Table of formation energy and net spin moment per atom for crystals of three elements

Below, the formation energy and net spin moment per atom are listed for 12 crystals of three elements. These values were obtained from calculations with PBEsol in Quantum ESPRESSO. The mean atomic mass is listed for reference. It follows from the formula and is not a result of the calculations.

```
crystal            mean atomic mass (u)  formation energy (eV/atom)  net moment per atom (μB)
FeCoSn2 (P2/m)                    88.05                       −0.06                      0.38
MnPtSb (P4_2/mmc)                123.93                       −0.13                      1.46
MnFe7Pt8 (Cmmm)                  125.41                       −0.22                      1.66
Li2MnF6 (P-42_1m)                 20.31                       −2.43                      0.36
LaCo2P2 (I4/mmm)                  63.74                       −1.06                      0.15
BaMnAu2 (P4/mmm)                 146.55                       −0.16                      1.05
Ti3WO8 (C222)                     37.95                       −2.80                      0.10
Ti4CrN5 (Immm)                    31.35                       −1.68                      0.21
CoPtSi (Pm)                       94.03                       −0.51                      0.24
HfCrN2 (P4/mmm)                   64.62                       −1.24                      0.71
NiSb2O6 (P-31m)                   44.25                       −1.17                      0.22
Ni3Pd2Pt3 (P4mm)                 121.77                        0.00                      0.45
```

Where the mean atomic mass is higher, the net spin moment per atom is mostly larger too. This does not hold for LaCo2P2 and Li2MnF6. The mean atomic mass of LaCo2P2 is higher (63.74 u against 20.31 u), but its net spin moment per atom is smaller, at 0.15 μB against 0.36 μB. Likewise, CoPtSi does not follow the tendency when set beside HfCrN2. At 94.03 u, its mean atomic mass is higher than the 64.62 u of HfCrN2, while its net spin moment per atom (0.24 μB) is smaller than that of HfCrN2 (0.71 μB).